Here are 6 crystals that contain lead together with their band gaps. These values are calculated, not measured: the method is PBE, and the program is FLEUR. The structures used here were relaxed beforehand with rVV10. One column is different: the mean atomic mass is simply taken from the formula of each crystal.

```
crystal,band gap (eV),mean atomic mass (u)
V2Pb2Te5 (P-3m1),0.00,128.25
HfPtPbO4 (I4mm),0.59,92.11
PbO (P4/nmm),1.29,111.60
PbBr2 (R-3m),2.50,122.34
PbI2 (R-3m),2.18,153.67
Pb2SeS (P4/nmm),0.46,131.36
```

Plotting band gap against mean atomic mass for this table would show a scatter without a clear trend. The band gap ranges from 0.00 eV for V2Pb2Te5 up to 2.50 eV for PbBr2.